For 12 crystals of space group Pm, the minimum direct gap, volume per atom and formation energy were calculated with VASP 6.6.1 at the r2SCAN+rVV10 level and are given in the table.

| crystal | minimum direct gap (eV) | volume per atom (Å³) | formation energy (eV/atom) |
|---|---|---|---|
| WMoO6 | 2.769 | 12.25 | -2.185 |
| Mg2ZnSn3O6 | 1.619 | 15.44 | -1.825 |
| Mg2ZnGe3O6 | 1.958 | 12.93 | -1.744 |
| Mo4TeSe3S4 | 1.294 | 20.05 | -0.841 |
| SnSeS | 1.104 | 24.72 | -0.500 |
| Ge3PbS4 | 1.479 | 22.10 | -0.406 |
| Mo4Te7Se | 0.947 | 25.17 | -0.350 |
| Ge2SeS | 1.149 | 22.41 | -0.263 |
| W4Te7Se | 0.941 | 25.23 | -0.136 |
| Ge2Sb4Te7Se | 0.301 | 30.65 | -0.117 |
| Ge4Te3Se | 0.497 | 26.38 | -0.068 |
| Ge4Te3S | 0.236 | 26.04 | -0.065 |

- There is a tendency for the minimum direct gap to be smaller in crystals whose volume per atom is larger.
- Ge3PbS4 has a larger volume per atom than Mo4TeSe3S4 (22.10 Å³ against 20.05 Å³), but its minimum direct gap is larger (1.479 eV against 1.294 eV).
- Averaged over the 3 crystals that contain oxygen, the volume per atom is 13.54 Å³, compared with 24.75 Å³ for the remaining crystals.
- The volume per atom ranges from 12.25 Å³ for WMoO6 to 30.65 Å³ for Ge2Sb4Te7Se.